The table below lists the longitudinal speed of sound and volume per atom of 14 crystals of space group C2, calculated with PET-OMAD-S+D3(BJ) in UPET.

| crystal | longitudinal speed of sound (km/s) | volume per atom (Å³) |
|---|---|---|
| Zn2Cd2Te3Se | 3.6 | 28.33 |
| AlGa3In2Sb2As4 | 4.2 | 25.58 |
| AlGaInSbAs2 | 4.3 | 25.59 |
| Al3GaIn2Sb2As4 | 4.4 | 25.65 |
| Al2In4B2Sb3As5 | 4.4 | 23.92 |
| In2Cu2SeS3 | 4.4 | 20.87 |
| Si2GeS6 | 4.5 | 20.38 |
| Al3InSb2As2 | 4.6 | 26.18 |
| MgZn5Al4N8 | 5.1 | 12.01 |
| Hf3Si3N8 | 6.1 | 11.31 |
| Al2Ga4P5N | 6.4 | 17.81 |
| Zr3Si3N8 | 7.4 | 11.51 |
| Mg3Zn3Al4N8 | 7.5 | 10.83 |
| Al2Ga4PN5 | 7.5 | 12.15 |

Although the volume per atom is almost identical for MgZn5Al4N8 (12.01 Å³) and Al2Ga4PN5 (12.15 Å³), the longitudinal speed of sound differs markedly: 5.1 km/s against 7.5 km/s. As a rule, though not without exceptions, a larger volume per atom goes together with a lower longitudinal speed of sound in this table. This does not hold for Al3InSb2As2 and AlGa3In2Sb2As4. Although the volume per atom of Al3InSb2As2 is larger (26.18 Å³ compared with 25.58 Å³), its longitudinal speed of sound is higher (4.6 km/s compared with 4.2 km/s).